Calculated volume per atom, lattice parameter b and lattice parameter c of crystals of space group Pm that contain molybdenum

The table lists the volume per atom, lattice parameter b and lattice parameter c of 7 crystals of space group Pm that contain molybdenum. All values were calculated with PBEsol in CP2K.

| crystal | volume per atom (Å³) | b (Å) | c (Å) |
|---|---|---|---|
| Hf2WMoO10 | 12.7 | 3.74 | 7.410 |
| Ni2IrMoSi4 | 13.1 | 2.88 | 6.335 |
| HfMoO5 | 12.7 | 3.73 | 7.421 |
| AlW2Mo3 | 15.4 | 4.42 | 7.670 |
| Zr3VRuMoSi3 | 16.1 | 3.51 | 6.883 |
| TiMoCN | 9.9 | 3.01 | 5.323 |
| ZrMoO5 | 13.6 | 3.77 | 6.445 |

The lattice parameter c and the lattice parameter b tend to rise together. A larger lattice parameter c usually goes with a larger lattice parameter b. HfMoO5 and ZrMoO5 go against this trend. HfMoO5 has the larger lattice parameter c of the two, 7.421 Å against 6.445 Å. Yet its lattice parameter b is smaller: 3.73 Å against 3.77 Å. The calculations say nothing about whether these crystals can be made. Some of them exist only on paper.